## Log entry: Young's modulus, band gap and minimum optical phonon frequency of crystals of space group Pm-3m that contain chlorine

The numbers in this table are calculated, not measured: Young's modulus, band gap and minimum optical phonon frequency for 6 crystals of space group Pm-3m that contain chlorine, from PBE runs in GPAW 26.7.0.

\begin{tabular}{lrrr}
\hline
crystal & Young's modulus (GPa) & band gap (eV) & min. optical phonon at Γ (cm⁻¹) \\
\hline
Na4I3Cl & 22.94 & 3.8 & -75.2 \\
Cu4Br3Cl & 28.04 & 0.0 & -63.8 \\
Ag4I3Cl & 27.83 & 0.4 & -43.2 \\
K4I3Cl & 16.03 & 4.1 & -32.3 \\
Rb4Br3Cl & 16.94 & 4.3 & 33.5 \\
Na4Br3Cl & 29.58 & 4.3 & 56.5 \\
\hline
\end{tabular}

Na4Br3Cl comes out with the highest minimum optical phonon frequency, 56.5 cm⁻¹. The lowest minimum optical phonon frequency belongs to Na4I3Cl, at −75.2 cm⁻¹. In most cases the crystal with the higher minimum optical phonon frequency also has the larger band gap. Not every pair follows it. For Cu4Br3Cl the minimum optical phonon frequency is −63.8 cm⁻¹ and for Na4I3Cl it is −75.2 cm⁻¹, but the band gap of Cu4Br3Cl (0.0 eV) is smaller than that of Na4I3Cl (3.8 eV). Among the crystals, 3 contain bromine. Their mean minimum optical phonon frequency is 8.7 cm⁻¹, against −50.2 cm⁻¹ for the remaining ones. Reading the phonon frequencies: a negative entry marks an imaginary mode, and that tells us the structure is not stable in this form.